Table of band gaps, calculated with PW91 in GPAW 26.7.0, covering 19 crystals of three elements. Structures were relaxed beforehand with LDA. Mean atomic masses were taken from the formulae and are not outputs of the runs.

```
crystal	band gap (eV)	mean atomic mass (u)
ScAlN2 (R-3m)	0.74	25.0
AlGaO3 (cubic perovskite)	0.00	28.9
InAlN2 (P3m1)	1.07	42.5
TiWO5 (I4mm)	0.76	44.5
Zn2GeS4 (I-42m)	2.48	47.4
Fe3Co2Ni (P4/mmm)	0.00	57.3
Ga3AsP2 (P3m1)	1.41	57.7
LaInO3 (P3m1)	1.73	60.3
Si2GeSn (Pmma)	0.00	61.9
GaIn2P3 (Imm2)	1.07	65.4
LuMo6S8 (R-3)	0.00	67.1
GaIn3S4 (I-42m)	0.00	67.8
Zn2GeSe4 (I-42m)	1.45	74.2
TaNbC2 (P4/mmm)	0.00	74.5
Ga3InAs4 (P-4m2)	0.32	78.0
ZnCdSe2 (R3m)	0.84	83.9
Cd6TeSe5 (R3)	0.63	99.7
GeSnTe2 (Cm)	0.23	111.6
CdPbTe2 (P3m1)	0.66	143.7
```

- For Fe3Co2Ni and Ga3AsP2 the mean atomic mass is almost equal (57.3 u, 57.7 u), while the band gap is 0.00 eV for the first and 1.41 eV for the second.
- Sorting by mean atomic mass does not put the band gap in any recognisable order.
- The 3 crystals that contain zinc have a mean band gap of 1.59 eV, the others one of 0.54 eV.